For 12 crystals that contain sulfur we calculated the density, density of states near the Fermi level and band gap with r2SCAN+D3(BJ) in VASP, and the table collects the results.

| crystal | density (g/cm³) | DOS within 0.2 eV of the Fermi level (states/eV per atom) | band gap (eV) |
|---|---|---|---|
| GaS (NiAs type) | 4.789 | 0.279 | 0.000 |
| VWMoS6 (Cm) | 5.526 | 0.344 | 0.000 |
| NbSnS4 (P-3m1) | 4.467 | 0.372 | 0.000 |
| NbSnSe2S2 (P3m1) | 5.390 | 0.394 | 0.000 |
| LuS (zinc blende) | 6.694 | 0.433 | 0.000 |
| TaWSe3S (P3m1) | 8.493 | 0.440 | 0.000 |
| TaMoSe2S2 (P-6m2) | 6.929 | 0.455 | 0.000 |
| HfMoS4 (Cm) | 5.709 | 0.480 | 0.000 |
| TaPt2S6 (C2/m) | 7.262 | 0.500 | 0.000 |
| LuS (NiAs type) | 8.874 | 0.500 | 0.000 |
| TaPtTe2S2 (P2/m) | 7.991 | 0.599 | 0.000 |
| BiS2 (P6_3/mmc) | 6.282 | 0.837 | 0.000 |

- As a rough pattern, crystals with a higher density also tend to have a higher density of states near the Fermi level, though not every pair follows it.
- Not every pair fits. For TaWSe3S the density is 8.493 g/cm³ and for BiS2 it is 6.282 g/cm³, so TaWSe3S is ahead there. Its density of states near the Fermi level, however, is lower: 0.440 states/eV per atom for TaWSe3S, 0.837 states/eV per atom for BiS2.
- A quick split helps here: the 4 crystals that contain tantalum come to 7.669 g/cm³ in mean density, the others to 5.966 g/cm³.
- The density is highest for LuS (NiAs type) (8.874 g/cm³) and lowest for NbSnS4 (4.467 g/cm³).